For each of 14 crystals of space group Pmn2_1, the table gives the bulk modulus, formation energy, maximum zone-centre phonon frequency without LO shift and Young's modulus as calculated with MACE-MPA-0 in MACE 0.3.16.

\begin{tabular}{lrrrr}
\hline
crystal & bulk modulus (GPa) & formation energy (eV/atom) & max. phonon at Γ, no LO shift (cm⁻¹) & Young's modulus (GPa) \\
\hline
Li2ZnSnS4 & 39.6 & -0.9047 & 388.61 & 49.61 \\
CoAgSn2 & 65.8 & 0.0942 & 209.90 & 51.84 \\
NiCuAuSn & 121.3 & -0.0621 & 178.98 & 78.05 \\
AgIrGe2 & 117.6 & -0.0147 & 215.50 & 102.08 \\
GaNi2As & 110.7 & -0.3135 & 233.57 & 113.96 \\
ZrRuN & 169.1 & -0.6436 & 348.65 & 130.34 \\
PdPtSiGe & 143.4 & -0.5586 & 339.59 & 135.36 \\
Pt2SiGe & 170.6 & -0.5862 & 354.95 & 146.00 \\
VNiAs2 & 110.1 & -0.3630 & 243.25 & 151.42 \\
Ru2SbP & 159.9 & -0.3330 & 328.43 & 166.12 \\
CoPtB2 & 196.6 & -0.1308 & 650.17 & 172.15 \\
OsTeSe & 150.4 & -0.0960 & 228.23 & 194.63 \\
Ti2SiGe & 146.3 & -0.6631 & 344.26 & 196.64 \\
TiTaCo2Si2 & 222.2 & -0.7939 & 432.14 & 284.18 \\
\hline
\end{tabular}

The maximum zone-centre phonon frequencies without LO shift and formation energies broadly run in opposite directions: crystals with a higher maximum zone-centre phonon frequency without LO shift mostly show a lower formation energy. CoPtB2 is an exception: its maximum zone-centre phonon frequency without LO shift is higher than that of Ti2SiGe (650.17 cm⁻¹ against 344.26 cm⁻¹), yet its formation energy is higher (-0.1308 eV/atom against -0.6631 eV/atom). The 4 crystals that contain silicon have a mean formation energy of -0.6504 eV/atom, against -0.2767 eV/atom for the rest.